Crystals of space group I-4m2 that contain carbon: calculated volume per atom, elastic constant C13 and shear modulus

For 10 crystals of space group I-4m2 that contain carbon, the volume per atom, elastic constant C13 and shear modulus were calculated with PET-OMAD-S, using UPET, and are summarised in the table.

\begin{tabular}{lrrr}
\hline
crystal & volume per atom (Å³) & C13 (GPa) & shear modulus (GPa) \\
\hline
Ge2Pb3C & 26.781 & 40.1 & 18.36 \\
Ge5C & 18.690 & 61.6 & 46.57 \\
Si9C & 17.775 & 68.5 & 57.77 \\
Si2Ge2SnC & 18.808 & 73.5 & 31.16 \\
Si5Ge3C2 & 16.080 & 78.0 & 62.90 \\
Hf4CN2 & 13.288 & 113.2 & 125.61 \\
HfTaNb2C4 & 11.261 & 117.0 & 152.34 \\
TaNb2VC4 & 10.513 & 137.4 & 150.24 \\
Ta3WSi4C8 & 12.025 & 165.8 & 70.50 \\
WMoC & 12.249 & 186.3 & 136.54 \\
\hline
\end{tabular}

Values of the volume per atom range from 10.513 Å³ for TaNb2VC4 to 26.781 Å³ for Ge2Pb3C. The volume per atom and the shear modulus tend to move in opposite directions, a larger volume per atom usually being accompanied by a lower shear modulus. An exception is seen for Hf4CN2 and Ta3WSi4C8: Hf4CN2 has the larger volume per atom of the two (13.288 Å³ against 12.025 Å³), yet its shear modulus is higher (125.61 GPa against 70.50 GPa). Averaged over the 4 crystals that contain germanium, the volume per atom is 20.090 Å³. For the remaining crystals the average is 12.852 Å³. Although the volume per atom is almost equal for Ta3WSi4C8 and WMoC (12.025 Å³ against 12.249 Å³), the shear modulus differs clearly, at 70.50 GPa and 136.54 GPa.